The density of states near the Fermi level, density and volume per atom of 11 crystals that contain titanium were calculated with RPBE in SIESTA and are tabulated below. The column for mean atomic mass reflects the formula alone, not the calculations.

```
crystal,structure,DOS within 0.2 eV of the Fermi level (states/eV per atom),density (g/cm³),volume per atom (Å³),mean atomic mass (u)
TiMoSi,P-62m,0.97,6.16,15.445,57
TiAlRu2,Heusler,0.92,7.99,14.389,69
TiAl2Ag,Heusler,0.82,5.15,16.907,52
TiAlMo6,Pm-3,0.75,8.45,15.983,81
TiMoN2,P4/mmm,0.63,7.07,10.086,43
TiTaSi2,Cmmm,0.55,7.55,15.671,71
TiWN,P3m1,0.44,10.90,12.473,82
TiMoSi3Ge,C2,0.43,5.68,14.643,50
ZrTiNbN3,Imm2,0.41,6.81,11.128,46
HfTiSi4,F222,0.35,6.04,15.518,56
HfTiCN,P4/mmm,0.32,9.18,11.419,63
```

Of the crystals listed, TiWN has the highest density (10.90 g/cm³) and TiAl2Ag the lowest density (5.15 g/cm³). In most cases the density is higher where the mean atomic mass is higher. The tendency does not hold for TiAl2Ag and TiMoN2: the mean atomic mass of TiAl2Ag is higher (52 u against 43 u), while its density is lower (5.15 g/cm³ against 7.07 g/cm³). That TiAl2Ag is less dense than TiMoN2 while having heavier atoms follows from its volume per atom, 16.907 Å³ against 10.086 Å³. The mean atomic mass of TiAlMo6 (81 u) is close to that of TiWN (82 u), while the density is 8.45 g/cm³ and 10.90 g/cm³ respectively. For the 4 crystals that contain nitrogen, the mean density is 8.49 g/cm³, against 6.72 g/cm³ for the others.